For 13 crystals of space group P4mm, we calculated the density, formation energy and mean nearest-neighbour distance with PBE, using GPAW. The results are given below. Unlike the other columns, the mean atomic mass is derived from the formula rather than calculated.

```json
[
  {"crystal": "Cs2Sn2Br3Cl3", "density (g/cm³)": 3.695, "formation energy (eV/atom)": -1.4110, "mean nearest-neighbour distance (Å)": 3.07, "mean atomic mass (u)": 85},
  {"crystal": "TiTaNbCo9", "density (g/cm³)": 9.954, "formation energy (eV/atom)": -0.2221, "mean nearest-neighbour distance (Å)": 2.55, "mean atomic mass (u)": 71},
  {"crystal": "MnCr3AlGa", "density (g/cm³)": 6.877, "formation energy (eV/atom)": -0.1013, "mean nearest-neighbour distance (Å)": 2.45, "mean atomic mass (u)": 51},
  {"crystal": "Ta2Mo2Si7Ge", "density (g/cm³)": 7.905, "formation energy (eV/atom)": -0.3975, "mean nearest-neighbour distance (Å)": 2.64, "mean atomic mass (u)": 69},
  {"crystal": "Zn2SnAsP", "density (g/cm³)": 5.129, "formation energy (eV/atom)": 0.0149, "mean nearest-neighbour distance (Å)": 2.59, "mean atomic mass (u)": 71},
  {"crystal": "K2Ca2SbAs", "density (g/cm³)": 2.676, "formation energy (eV/atom)": -0.8221, "mean nearest-neighbour distance (Å)": 3.17, "mean atomic mass (u)": 59},
  {"crystal": "SrZrO3", "density (g/cm³)": 5.186, "formation energy (eV/atom)": -3.2649, "mean nearest-neighbour distance (Å)": 2.18, "mean atomic mass (u)": 45},
  {"crystal": "Ba2Sr2TeSe3", "density (g/cm³)": 4.674, "formation energy (eV/atom)": -1.9429, "mean nearest-neighbour distance (Å)": 3.22, "mean atomic mass (u)": 102},
  {"crystal": "CoNiSi2Ge2", "density (g/cm³)": 6.189, "formation energy (eV/atom)": -0.2855, "mean nearest-neighbour distance (Å)": 2.38, "mean atomic mass (u)": 53},
  {"crystal": "ZnAlGe", "density (g/cm³)": 5.022, "formation energy (eV/atom)": 0.1800, "mean nearest-neighbour distance (Å)": 2.68, "mean atomic mass (u)": 55},
  {"crystal": "ScAl2GaN4", "density (g/cm³)": 4.812, "formation energy (eV/atom)": -0.9869, "mean nearest-neighbour distance (Å)": 2.03, "mean atomic mass (u)": 28},
  {"crystal": "Ge3Sb5", "density (g/cm³)": 6.296, "formation energy (eV/atom)": 0.1537, "mean nearest-neighbour distance (Å)": 2.77, "mean atomic mass (u)": 103},
  {"crystal": "Zr2Ge2PCl", "density (g/cm³)": 5.934, "formation energy (eV/atom)": -0.8712, "mean nearest-neighbour distance (Å)": 2.70, "mean atomic mass (u)": 66}
]
```

A larger mean nearest-neighbour distance is, in most cases, accompanied by a higher mean atomic mass. K2Ca2SbAs departs from this trend. Its mean nearest-neighbour distance is larger than that of TiTaNbCo9 (3.17 Å against 2.55 Å), yet its mean atomic mass is lower (59 u against 71 u).